**Calculated outward shift of the neighbours, gap between filled and empty levels and maximum shift of a host atom of selenium vacancies in crystals that contain sulfur**

We calculated the outward shift of the neighbours, gap between filled and empty levels and maximum shift of a host atom of 6 selenium vacancies in crystals that contain sulfur with r2SCAN+D3(BJ), using GPAW, and the results are given below.

```
crystal   crystal structure                                      defect  mean outward shift of neighbours (Å)  gap between filled and empty levels (eV)  max. shift of a host atom (Å)
In4Se3S                P3m1  Se vacancy (site 3 of 3), cell of 31 atoms                                 −0.25                                     0.621                            0.3
Ga4Se3S                P3m1  Se vacancy (site 1 of 3), cell of 31 atoms                                 −0.18                                     0.505                            0.2
WMoSe2S2               P3m1  Se vacancy (site 4 of 4), cell of 35 atoms                                 −0.03                                     0.028                            0.1
W2Se3S                 C2/m  Se vacancy (site 3 of 3), cell of 23 atoms                                 −0.07                                     0.502                            0.1
HfSeS                    Cm  Se vacancy (site 3 of 3), cell of 26 atoms                                  0.31                                     0.000                            0.3
W2SeS3                P-3m1                Se vacancy, cell of 35 atoms                                 −0.07                                     0.401                            0.1
```

Where the gap between filled and empty levels was larger, the outward shift of the neighbours was usually smaller.